A worked example: electron affinity, ionisation energy and minimum direct gap in films with (010) faces

Here we look at 7 films with (010) faces. For each one, the electron affinity, ionisation energy and minimum direct gap were computed with SCAN, using GPAW, and the results are collected in the table. The structures used here were relaxed beforehand with PBE, another method.

| crystal | crystal structure | film | electron affinity (eV) | ionisation energy (eV) | minimum direct gap (eV) |
|---|---|---|---|---|---|
| YF3(010) | Pnma | 10.4 Å | 1.75 | 9.633 | 7.89 |
| AlGa4P5(010) | Imm2 | 9.7 Å | 4.47 | 5.740 | 1.79 |
| Ga3Sb2P(010) | Imm2 | 12.7 Å | 4.33 | 4.684 | 0.47 |
| Al3GaAs3P(010) | Cm | 6.0 Å | 5.03 | 5.611 | 0.59 |
| Ga3AsP2(010) | Imm2 | 17.8 Å | 4.16 | 5.362 | 1.56 |
| Al2GaAs2P(010) | Imm2 | 12.0 Å | 4.10 | 5.529 | 1.96 |
| Ga3AlAs4(010) | Cm | 10.2 Å | 3.89 | 5.418 | 1.53 |

In this table, minimum direct gap and ionisation energy tend to move in the same direction, with a larger minimum direct gap in most cases pairing with a higher ionisation energy. Ga3AsP2(010) and Al3GaAs3P(010) run against this tendency. Ga3AsP2(010) has the larger minimum direct gap of the two (1.56 eV and 0.59 eV), while its ionisation energy is lower (5.362 eV and 5.611 eV). Start by finding the ends of the range. YF3(010) has the largest minimum direct gap in the table, 7.89 eV, and Ga3Sb2P(010) has the smallest minimum direct gap, 0.47 eV.